Calculated defect formation energy, maximum shift of a host atom and outward shift of the neighbours of point defects in crystals that contain fluorine

Using SevenNet 0.13.0 and SevenNet-l3i5+D3(BJ), we calculated the defect formation energy, maximum shift of a host atom and outward shift of the neighbours of 10 point defects in crystals that contain fluorine, and the table that follows lists them for each crystal.

\begin{tabular}{lrrrrr}
\hline
crystal & crystal structure & defect & defect formation energy (eV) & max. shift of a host atom (Å) & mean outward shift of neighbours (Å) \\
\hline
RbBF4 & Cmcm & Rb vacancy, cell of 35 atoms & 5.2 & 0.622 & 0.108 \\
AgHF2 & R-3m & Ag vacancy, cell of 51 atoms & 0.3 & 0.348 & 0.336 \\
BaSrF4 & R-3m & Sr vacancy, cell of 23 atoms & 13.4 & 0.344 & 0.322 \\
BaF2 & fluorite & Ba vacancy, cell of 23 atoms & 12.5 & 0.279 & 0.279 \\
BaClF & P4/nmm & Ba vacancy, cell of 23 atoms & 10.5 & 0.256 & 0.255 \\
Mg3ZnF8 & Immm & F vacancy (site 1 of 3), cell of 35 atoms & 6.7 & 0.249 & 0.189 \\
Cs2LiGaF6 & P-3m1 & F vacancy, cell of 29 atoms & 5.1 & 0.230 & 0.139 \\
Rb2CaZnF6 & P4/mmm & F vacancy (next to 1 Zn), cell of 29 atoms & 4.9 & 0.180 & -0.009 \\
AlF3 & R-3c & Al vacancy, cell of 31 atoms & 3.2 & 0.107 & 0.058 \\
BaIF & P4/nmm & I vacancy, cell of 23 atoms & 2.4 & 0.107 & -0.021 \\
\hline
\end{tabular}

As a rule, though not without exceptions, the crystals whose outward shift of the neighbours is larger are also those whose maximum shift of a host atom is larger. You can see an exception in the Ba vacancy in BaF2 and the Rb vacancy in RbBF4: the Ba vacancy in BaF2 has the larger outward shift of the neighbours of the two, 0.279 Å compared with 0.108 Å, and still its maximum shift of a host atom (0.279 Å) is smaller than that of the Rb vacancy in RbBF4 (0.622 Å). The outward shift of the neighbours is largest for the Ag vacancy in AgHF2, at 0.336 Å, and smallest for the I vacancy in BaIF, at -0.021 Å. In what follows the defects are neutral, and the energies assume that atoms are exchanged with the pure elements.